Crystals of three elements and their calculated elastic constant C12 and maximum zone-centre phonon frequency without LO shift

The elastic constant C12 and maximum zone-centre phonon frequency without LO shift given below for 12 crystals of three elements come from calculations with PET-MAD-S 1.6 in UPET.

| crystal | C12 (GPa) | max. phonon at Γ, no LO shift (cm⁻¹) |
|---|---|---|
| AgAuSn (R3m) | 60.4 | 144 |
| TlPt5Pb (P4/mmm) | 130.0 | 156 |
| Zr3Si3N8 (R-3m) | 170.4 | 855 |
| BaIn2P2 (P6_3/mmc) | 29.2 | 270 |
| AgAu3Se2 (R-3m) | 88.1 | 148 |
| Ge5Pb4C (R3m) | 83.4 | 601 |
| K2PtF4 (P4/mmm) | 16.9 | 532 |
| LiCdF3 (cubic perovskite) | 31.4 | 489 |
| TaSF2 (P4/mmm) | 21.6 | 535 |
| Ca4ZnBi (P4mm) | 17.4 | 221 |
| LiY6Al (P-6m2) | 32.8 | 303 |
| Sr3GeSe4 (Pm-3m) | 15.6 | 168 |

Across the table, the elastic constant C12 ranges from 15.6 GPa for Sr3GeSe4 to 170.4 GPa for Zr3Si3N8. Within this table, the maximum zone-centre phonon frequency without LO shift and the elastic constant C12 show no clear relation to each other. The 3 crystals that contain fluorine have a mean elastic constant C12 of 23.3 GPa, compared with 69.7 GPa for the others.